I calculated the mean nearest-neighbour distance, lattice parameter c and Young's modulus of 6 crystals of space group P31m that contain arsenic with PBEsol in GPAW, and the table below lists the results. These results say nothing about whether each crystal can actually be made, and some exist only on paper.

| crystal | mean nearest-neighbour distance (Å) | c (Å) | Young's modulus (GPa) |
|---|---|---|---|
| Al3GaB2As6 | 2.235 | 6.330 | 129.2 |
| Al3Ga2BAs6 | 2.296 | 6.438 | 113.9 |
| Al6SbAs3P2 | 2.429 | 6.592 | 96.6 |
| Al5GaAs6 | 2.459 | 6.595 | 97.6 |
| AlGa5As6 | 2.459 | 6.606 | 102.0 |
| Ga6SbAs5 | 2.477 | 6.689 | 97.2 |

Ga6SbAs5 has the largest lattice parameter c in the table, 6.689 Å, and Al3GaB2As6 the smallest, 6.330 Å. On the whole, the lattice parameter c is larger where the mean nearest-neighbour distance is larger.